The table holds density and mean nearest-neighbour distance for 15 crystals of space group P4/mmm. The values come from PET-OMat-S calculations run in UPET. The formula alone determines the mean atomic mass given in the table.

| crystal | mean atomic mass (u) | density (g/cm³) | mean nearest-neighbour distance (Å) |
|---|---|---|---|
| Mg6CdFeO8 | 27.6 | 4.383 | 2.1340 |
| V2SiN | 36.0 | 5.045 | 2.2731 |
| Sr2MnCrO6 | 37.8 | 5.416 | 2.0890 |
| VRuN2 | 45.0 | 7.936 | 2.0864 |
| La2ZnSiO6 | 46.7 | 6.720 | 2.0080 |
| Al3Ag | 47.2 | 4.691 | 2.8441 |
| AlGaCo2 | 53.6 | 7.566 | 2.4807 |
| Zn3Ni2Cu | 62.8 | 8.460 | 2.5332 |
| HoYN2 | 70.5 | 8.006 | 2.4448 |
| Mn2TeSe | 79.1 | 5.894 | 2.8093 |
| CoRu | 80.0 | 10.920 | 2.5776 |
| La2Ga8Co | 81.3 | 6.676 | 2.8457 |
| TaAl | 104.0 | 10.274 | 2.8242 |
| Ni2AuSn | 108.3 | 12.112 | 2.7075 |
| Cd7Pb | 124.3 | 8.474 | 3.1919 |

The tendency is clear but not strict: a higher density usually means a higher mean atomic mass. VRuN2 goes against this: its density is higher than that of Mn2TeSe (7.936 g/cm³ against 5.894 g/cm³), yet its mean atomic mass is lower (45.0 u against 79.1 u). The volume per atom of Mn2TeSe is 22.288 Å³, that of VRuN2 only 9.418 Å³. This outweighs the heavier atoms of Mn2TeSe, which is therefore the less dense crystal. The trend fails for Zn3Ni2Cu and La2Ga8Co as well: although Zn3Ni2Cu has the higher density of the two (8.460 g/cm³, compared with 6.676 g/cm³ for La2Ga8Co), its mean atomic mass of 62.8 u is lower than the 81.3 u of La2Ga8Co. Why is La2Ga8Co less dense than Zn3Ni2Cu despite heavier atoms? Its volume per atom is larger (20.227 Å³ against 12.335 Å³), and this accounts for the difference.